These are my PBEsol results from CP2K 2026.2 for 6 crystals that contain calcium, listing the band gap and volume per atom of each.

| crystal | structure | band gap (eV) | volume per atom (Å³) |
|---|---|---|---|
| SrCa4 | I4/m | 0.000 | 44.24 |
| Ca4Te3Se | Pm-3m | 1.564 | 30.22 |
| Ca3SnO | Pm-3m | 0.000 | 22.38 |
| SrCaFePbO6 | F-43m | 0.000 | 13.19 |
| CaIn2 | cubic Laves | 0.000 | 26.49 |
| Ba2CaWO6 | I4/m | 2.890 | 14.79 |

I get the largest volume per atom for SrCa4, 44.24 Å³, and the smallest volume per atom for SrCaFePbO6, 13.19 Å³. I can't see any clear relation between the band gap and the volume per atom in this table. The 3 crystals that contain oxygen have a mean volume per atom of 16.79 Å³, the others one of 33.65 Å³.